Table of maximum shift of a host atom and outward shift of the neighbours for carbon vacancies

Calculations with PBEsol in VASP 6.6.1 yield the maximum shift of a host atom and outward shift of the neighbours of the 11 carbon vacancies in the table.

| crystal | crystal structure | defect | max. shift of a host atom (Å) | mean outward shift of neighbours (Å) |
|---|---|---|---|---|
| Nb2W2C3 | I4/mmm | C vacancy (next to 4 Nb and 2 W), cell of 34 atoms | 0.153 | -0.016 |
| Nb2SnC | P6_3/mmc | C vacancy, cell of 31 atoms | 0.036 | -0.008 |
| SiC | P6_3mc | C vacancy (site 2 of 3), cell of 47 atoms | 0.096 | 0.006 |
| SiSnC2 | P3m1 | C vacancy (next to 4 Si), cell of 31 atoms | 0.199 | 0.052 |
| Zr3MoC4 | R-3m | C vacancy (next to 6 Zr), cell of 31 atoms | 0.149 | 0.069 |
| Zr3NbC4 | R-3m | C vacancy (next to 3 Nb and 3 Zr), cell of 31 atoms | 0.103 | 0.078 |
| ZrTa2C3 | P-3m1 | C vacancy (site 3 of 4), cell of 35 atoms | 0.081 | 0.080 |
| Zr4TiC5 | C2/m | C vacancy (next to 1 Ti and 5 Zr), cell of 29 atoms | 0.159 | 0.087 |
| Zr2Hf2MoC5 | R-3m | C vacancy (next to 3 Hf and 3 Mo), cell of 29 atoms | 0.268 | 0.173 |
| Si5PbC6 | Cm | C vacancy (site 2 of 6), cell of 23 atoms | 0.476 | 0.374 |
| CoCO3 | R-3c | C vacancy, cell of 29 atoms | 0.410 | 0.397 |

On the whole, the maximum shift of a host atom rises with the outward shift of the neighbours, though not in every case. A counterexample is the C vacancy in ZrTa2C3, whose outward shift of the neighbours of 0.080 Å is larger than the -0.016 Å of the C vacancy in Nb2W2C3, while its maximum shift of a host atom, 0.081 Å, is smaller than the 0.153 Å found for the C vacancy in Nb2W2C3. Of the crystals listed, the C vacancy in Si5PbC6 has the largest maximum shift of a host atom, at 0.476 Å, and the C vacancy in Nb2SnC the smallest maximum shift of a host atom, at 0.036 Å.